**Calculated Poisson's ratio, bulk modulus, transverse speed of sound and density for crystals of space group R-3m that contain silver**

Here are Poisson's ratio, bulk modulus, transverse speed of sound and density for 13 crystals of space group R-3m that contain silver. Every value was calculated with PBEsol, using the unnamed code.

| crystal | Poisson's ratio | bulk modulus (GPa) | transverse speed of sound (km/s) | density (g/cm³) |
|---|---|---|---|---|
| AgAu3O2 | 0.434 | 75 | 0.941 | 11.7 |
| NiAg | 0.334 | 162 | 2.436 | 10.2 |
| La2Ag17 | 0.371 | 100 | 1.705 | 9.7 |
| AgSnBi | 0.349 | 44 | 1.308 | 8.6 |
| ZrAg | 0.400 | 104 | 1.615 | 8.6 |
| CuAgSn | 0.375 | 90 | 1.696 | 8.5 |
| Y4CdAgHg2 | 0.319 | 72 | 1.889 | 8.4 |
| Y4InAgHg2 | 0.331 | 72 | 1.810 | 8.3 |
| Y4GaAgHg2 | 0.326 | 74 | 1.895 | 8.2 |
| Ti3Co4Ag | 0.389 | 196 | 2.418 | 8.0 |
| InAgSe2 | 0.383 | 74 | 1.612 | 7.3 |
| AlAg | 0.382 | 104 | 1.966 | 6.9 |
| Cu3AgO2 | 0.438 | 87 | 1.301 | 6.7 |

The highest density in the table belongs to AgAu3O2 at 11.7 g/cm³, and the lowest to Cu3AgO2 at 6.7 g/cm³. There's no obvious connection between Poisson's ratio and density in these numbers. AgAu3O2 and Cu3AgO2 have nearly the same Poisson's ratio (0.434 and 0.438), yet their density differs clearly, 11.7 g/cm³ against 6.7 g/cm³.